**Densities of crystals that contain fluorine**

The following table holds calculated values. It gives the densities for 9 crystals that contain fluorine. The calculations used PBEsol in VASP. Unlike the other columns, the mean atomic mass does not come from the calculations. It is read off the formula.

\begin{tabular}{lrrr}
\hline
crystal & structure & mean atomic mass (u) & density (g/cm³) \\
\hline
K2FeAgF6 & Fm-3m & 35.59 & 3.8 \\
Li2NbF6 & P-31m & 24.53 & 3.8 \\
LaOF & half-Heusler & 57.97 & 6.3 \\
LiAu2F6 & P321 & 57.21 & 6.7 \\
KNaMgF4 & I4mm & 23.20 & 2.8 \\
KInAg2F6 & Fm-3m & 48.36 & 4.6 \\
K2ZrF6 & C2/c & 31.49 & 3.6 \\
LiAgF & C2/m & 44.60 & 5.3 \\
NaLi2F3 & P-3m1 & 15.64 & 2.8 \\
\hline
\end{tabular}

Crystals with a higher mean atomic mass mostly have a higher density as well. Compare LaOF with LiAu2F6. The mean atomic mass is higher for LaOF (57.97 u against 57.21 u). The density is lower for LaOF (6.3 g/cm³ against 6.7 g/cm³). This runs against the tendency. LaOF is less dense than LiAu2F6, although its atoms are heavier. The reason is the space they occupy. The volume per atom of LaOF is 15.4 Å³, against 14.2 Å³ for LiAu2F6. Since density is mean atomic mass over volume per atom, this explains the difference.